Calculations with PBEsol in GPAW 26.7.0 gave the lattice parameter c and volume per atom of 12 crystals of space group Pca2_1, which are collected in the table below.

```
crystal   c (Å)  volume per atom (Å³)
ZrSe2    6.3706                 22.38
LiGaS2   6.1442                 20.43
HfSe2    6.3860                 22.18
HfO2     5.0460                 11.05
CdHgS2   6.7556                 25.10
CoAsS    5.5021                 13.92
ZrO2     5.0592                 11.14
BeSiN2   4.6993                  8.57
NaGeNO   5.0497                 13.17
HfS2     6.0802                 19.18
MnTeS    5.8852                 16.86
ZrS2     6.0770                 19.38
```

The volume per atom and the lattice parameter c generally rose together: a larger volume per atom mostly went with a larger lattice parameter c. One exception was ZrSe2, whose volume per atom of 22.38 Å³ was larger than the 22.18 Å³ of HfSe2, while its lattice parameter c, 6.3706 Å, was smaller than that of HfSe2, 6.3860 Å.